For 7 crystals of space group R-3m, the densities below were calculated with r2SCAN using the unnamed code. The mean atomic mass is taken from the formula, not from any calculation.

| crystal | density (g/cm³) | mean atomic mass (u) |
|---|---|---|
| Ta | 13.78 | 180.9 |
| FeAu | 13.87 | 126.4 |
| CrAuI2 | 7.61 | 125.7 |
| Mn | 8.22 | 54.9 |
| GaP | 4.11 | 50.3 |
| CuCrO2 | 5.61 | 36.9 |
| BN | 2.18 | 12.4 |

FeAu has the highest density in the table (13.87 g/cm³), BN the lowest density (2.18 g/cm³). As a rule, the density is higher where the mean atomic mass is higher.

Ta is an exception: its mean atomic mass is higher than that of FeAu (180.9 u against 126.4 u), yet its density is lower (13.78 g/cm³ against 13.87 g/cm³). Mean atomic mass in u, divided by volume per atom in Å³ and multiplied by 1.6605, gives the density in g/cm³. With almost equal mean atomic mass, 126.4 u for FeAu and 125.7 u for CrAuI2, the two differ clearly in density: 13.87 g/cm³ against 7.61 g/cm³.